Crystals of three elements and their computed volume per atom and density

I calculated the volume per atom and density of 11 crystals of three elements with PBEsol, using GPAW, and put the results in the table below.

| crystal | volume per atom (Å³) | density (g/cm³) |
|---|---|---|
| TiTaCo6 (P4/mmm) | 11.33 | 10.7 |
| HfSnO4 (P-4m2) | 11.21 | 8.9 |
| GaBiN2 (P3m1) | 15.88 | 8.0 |
| Zr3Ga2Cu4 (P-62m) | 15.70 | 7.8 |
| TaInS2 (P-6m2) | 20.20 | 7.4 |
| NaHfGa8 (C2/m) | 18.85 | 6.7 |
| LiCo2Si (Heusler) | 10.00 | 6.3 |
| GeSn3Se4 (R3m) | 25.70 | 6.0 |
| SrZn3Ga (I4mm) | 19.63 | 6.0 |
| Al3Ga4As7 (C2) | 23.00 | 4.6 |
| BaSrCl4 (P4/mmm) | 29.52 | 3.4 |

I see a tendency for a larger volume per atom to come with a lower density, with a few entries that don't follow it. It doesn't hold for every pair. For GaBiN2 I get a volume per atom of 15.88 Å³ and a density of 8.0 g/cm³, for LiCo2Si a volume per atom of 10.00 Å³ and a density of 6.3 g/cm³, so GaBiN2 has the larger volume per atom but its density is higher.

The density of GaBiN2 is higher than that of LiCo2Si despite the larger volume per atom, simply because the mean atomic mass of GaBiN2 is 76.68 u, against 38.22 u for LiCo2Si. TiTaCo6 has the highest density in the table at 10.7 g/cm³, and BaSrCl4 has the lowest density at 3.4 g/cm³.